For 12 crystals of space group Cm, the table gives density and volume per atom. The values come from PET-OMat-S calculations that I run in UPET. No calculation goes into the mean atomic mass. The formula fixes it.

```
crystal        density (g/cm³)  mean atomic mass (u)  volume per atom (Å³)
IrTeSe                   9.894                   133                 22.31
MgZnCd4Te6               5.186                   109                 34.82
Zn2CdTe2Se               5.414                    96                 29.52
Ga5SbAs4                 5.116                    77                 24.99
ZnCu2SnSe3S              5.253                    73                 22.93
NiCu2Ru                  9.773                    72                 12.18
Co7PtSiGe7               8.764                    72                 13.55
Si2Ge3Sn2C               4.935                    65                 22.02
Co4Ni2PtIrSi8            7.883                    60                 12.71
K3Na3Cu6As4              3.942                    54                 22.83
AlGa3AsPN2               4.717                    46                 16.28
Li4SiGeO6                2.947                    19                 10.54
```

MgZnCd4Te6 has the largest volume per atom in the table, 34.82 Å³, and Li4SiGeO6 the smallest, 10.54 Å³. The volume per atom and the mean atomic mass mostly go together. A larger volume per atom usually comes with a higher mean atomic mass.

K3Na3Cu6As4 and NiCu2Ru go against this: K3Na3Cu6As4 has the larger volume per atom (22.83 Å³ against 12.18 Å³), yet its mean atomic mass is lower, 54 u against 72 u. Ga5SbAs4 and IrTeSe break the trend too: Ga5SbAs4 has the larger volume per atom (24.99 Å³ against 22.31 Å³), yet its mean atomic mass of 77 u is lower than the 133 u of IrTeSe.